## Results for crystals that contain lanthanum, density, Debye temperature and elastic constant C12

Below you'll find density, Debye temperature and elastic constant C12 of 10 crystals that contain lanthanum, as calculated with PET-OMat-S in UPET 0.3.1.

| crystal | density (g/cm³) | elastic Debye temperature (K) | C12 (GPa) |
|---|---|---|---|
| LaPbBi2 (P4/mmm) | 10.081 | 136 | 44 |
| LaPd2Si (R-3m) | 7.736 | 199 | 86 |
| LaCu2 (P6/mmm) | 7.108 | 176 | 83 |
| LaFeRu2O6 (R3) | 6.896 | 373 | 170 |
| LaCdGe (P-6m2) | 6.859 | 257 | 49 |
| La3InN (Pm-3m) | 6.665 | 271 | 35 |
| LaEuTi2O6 (P4/mmm) | 6.502 | 519 | 103 |
| LaAlFe2O6 (R3) | 5.415 | 516 | 123 |
| LiLaSb2O7 (I-4m2) | 5.346 | 403 | 5 |
| LaAl (CsCl type) | 5.011 | 268 | 39 |

Of all entries, LaPbBi2 shows the highest density, 10.081 g/cm³, and LaAl the lowest, 5.011 g/cm³. In general, a higher density goes with a lower Debye temperature in this table. Against the tendency, LaEuTi2O6 and LaAl stand the other way round in Debye temperature: LaEuTi2O6 has the higher density (6.502 g/cm³ vs. 5.011 g/cm³), but a Debye temperature of 519 K, which is higher than 268 K.